**Results for sheets that contain molybdenum: energy above the bulk and mean nearest-neighbour distance**

Below are the energy above the bulk and mean nearest-neighbour distance of 12 sheets that contain molybdenum. All values were calculated with SevenNet-l3i5+D3(BJ) using SevenNet.

```json
[
  {"crystal": "MoS2", "form": "4 layers", "energy above the bulk (J/m²)": 0.55, "mean nearest-neighbour distance (Å)": 2.404},
  {"crystal": "Mo2SeS3", "form": "2 layers", "energy above the bulk (J/m²)": 0.54, "mean nearest-neighbour distance (Å)": 2.422},
  {"crystal": "WMoSe4", "form": "single layer", "energy above the bulk (J/m²)": 0.56, "mean nearest-neighbour distance (Å)": 2.537},
  {"crystal": "Mo4Se7S", "form": "single layer", "energy above the bulk (J/m²)": 0.54, "mean nearest-neighbour distance (Å)": 2.495},
  {"crystal": "Mo3Se2S4", "form": "single layer", "energy above the bulk (J/m²)": 0.52, "mean nearest-neighbour distance (Å)": 2.437},
  {"crystal": "Mo2Se3S", "form": "single layer", "energy above the bulk (J/m²)": 0.51, "mean nearest-neighbour distance (Å)": 2.473},
  {"crystal": "WMo2Se2S4", "form": "single layer", "energy above the bulk (J/m²)": 0.55, "mean nearest-neighbour distance (Å)": 2.433},
  {"crystal": "MoSeS", "form": "single layer", "energy above the bulk (J/m²)": 0.51, "mean nearest-neighbour distance (Å)": 2.450},
  {"crystal": "MoSe2", "form": "4 layers", "energy above the bulk (J/m²)": 0.54, "mean nearest-neighbour distance (Å)": 2.531},
  {"crystal": "MoTeS", "form": "2 layers", "energy above the bulk (J/m²)": 0.59, "mean nearest-neighbour distance (Å)": 2.522},
  {"crystal": "MoTe4Br", "form": "2 layers", "energy above the bulk (J/m²)": 0.40, "mean nearest-neighbour distance (Å)": 2.782},
  {"crystal": "W3MoSe2S6", "form": "single layer", "energy above the bulk (J/m²)": 0.56, "mean nearest-neighbour distance (Å)": 2.430}
]
```

Mean nearest-neighbour distance ranges from 2.404 Å for MoS2 to 2.782 Å for MoTe4Br. No clear relation between energy above the bulk and mean nearest-neighbour distance can be seen in this table.